# Densities of states near the Fermi level for a set of crystals of the CsCl type

Calculations with MS2, carried out in GPAW, provide the densities of states near the Fermi level of the 14 crystals of the CsCl type listed in the table below. The calculations were performed on crystal structures that had first been relaxed with PBE. The mean atomic mass requires no calculation. It is obtained from the formula of each crystal.

| crystal | mean atomic mass (u) | DOS within 0.2 eV of the Fermi level (states/eV per atom) |
|---|---|---|
| CsRb | 109.2 | 1.07 |
| ZrRh | 97.1 | 0.97 |
| FeRh | 79.4 | 0.89 |
| MnFe | 55.4 | 0.86 |
| AlRu | 64.0 | 0.81 |
| BaHg | 169.0 | 0.74 |
| MnRh | 78.9 | 0.69 |
| SrHg | 144.1 | 0.66 |
| CaHg | 120.3 | 0.57 |
| GaCo | 64.3 | 0.51 |
| MgRh | 63.6 | 0.48 |
| FeCo | 57.4 | 0.47 |
| InNi | 86.8 | 0.47 |
| LiHg | 103.8 | 0.31 |

The density of states near the Fermi level ranges from 0.31 states/eV per atom for LiHg to 1.07 states/eV per atom for CsRb. For the crystals considered here, the density of states near the Fermi level and the mean atomic mass vary largely independently of each other.